# Table of maximum zone-centre phonon frequency without LO shift and minimum optical phonon frequency for crystals that contain carbon

The table holds maximum zone-centre phonon frequency without LO shift and minimum optical phonon frequency for 10 crystals that contain carbon. The values come from rev-vdW-DF2 calculations run in VASP 6.6.1. The mean atomic mass is not a calculated result. It follows from the formula.

| crystal | structure | mean atomic mass (u) | max. phonon at Γ, no LO shift (cm⁻¹) | min. optical phonon at Γ (cm⁻¹) |
|---|---|---|---|---|
| CO | P2_13 | 14.00 | 2123 | -27.84 |
| SiC | P6_3/mmc | 20.05 | 996 | 35.18 |
| SiCO4 | Cmmm | 17.35 | 976 | -680.85 |
| GeSiC2 | P-6m2 | 31.18 | 910 | 46.16 |
| NbSiC2 | R3m | 36.25 | 855 | -65.04 |
| GeSnC2 | P-6m2 | 53.84 | 840 | -192.98 |
| PtSiSnC | R3m | 88.47 | 754 | 88.42 |
| AlFe3C | Pm-3m | 41.31 | 692 | 162.55 |
| Al2TlAsC | P4mm | 69.06 | 583 | 60.93 |
| GeSn2C | P-4m2 | 80.52 | 463 | 64.68 |

As a rule, a higher maximum zone-centre phonon frequency without LO shift goes with a lower mean atomic mass, though not in every case. The tendency fails for PtSiSnC and Al2TlAsC. Although PtSiSnC has the higher maximum zone-centre phonon frequency without LO shift (754 cm⁻¹ against 583 cm⁻¹), its mean atomic mass is higher (88.47 u against 69.06 u). Of all entries, CO has the highest maximum zone-centre phonon frequency without LO shift, at 2123 cm⁻¹, and GeSn2C the lowest, at 463 cm⁻¹.

A negative value in the phonon column marks an imaginary frequency. The structure in this form is therefore not stable.